The table lists the distance to the site's neighbours and change in volume per atom of 13 point defects in crystals that contain silicon. The values were calculated with CHGNet 0.3.0 in the chgnet package.

| crystal | crystal structure | defect | mean distance to neighbours (Å) | change in volume (%) |
|---|---|---|---|---|
| HfTaPd2Si4 | Pm | 12.5% Pt, −1% biaxial strain in the (100) plane | 2.6714 | 0.26 |
| TiSi2 | Cmcm | 12.5% Ga, +1.5% biaxial strain in the (010) plane | 2.6606 | 1.34 |
| SiGe5 | Cm | 11.1% Ga, +1.5% biaxial strain in the (11-20) plane | 2.5162 | 0.25 |
| SiC | P6_3mc | 12.5% P | 1.8686 | -0.23 |
| CoNi3Si8 | Cmmm | 12.5% As | 2.6178 | 2.56 |
| Si3GeO8 | C2/m | 11.1% Al | 1.8883 | 1.08 |
| SiGeN2O | Cm | 16.7% Ga | 1.8882 | 2.76 |
| Cu2SiS3 | Cmc2_1 | Ag-doped, cell of 36 atoms | 2.5246 | 1.69 |
| ZnSiN2 | R3m | Ga-doped, −1% biaxial strain in the (0001) plane, cell of 28 atoms | 1.9523 | -0.19 |
| SiGe7 | P3m1 | As-doped, cell of 32 atoms | 2.5455 | 0.78 |
| CoNiPt2Si4 | Pm | 12.5% Ag, +0.5% biaxial strain in the (001) plane | 2.6790 | 0.77 |
| WSiGe | Pmmn | 25% Zr | 2.8403 | 3.44 |
| Si5GeN8 | Cc | Ce-doped, cell of 28 atoms | 2.1438 | 6.24 |

WSiGe with 25% Zr has the largest distance to the site's neighbours in the table (2.8403 Å). The smallest belongs to SiC with 12.5% P (1.8686 Å). No clear link between the distance to the site's neighbours and the change in volume per atom appears in these data. The table holds 3 crystals that contain nitrogen. The mean distance to the site's neighbours is 1.9948 Å for these and 2.4812 Å for the rest. The distance to the site's neighbours is almost equal for SiC with 12.5% P (1.8686 Å) and SiGeN2O with 16.7% Ga (1.8882 Å). The change in volume per atom is not: -0.23 % against 2.76 %.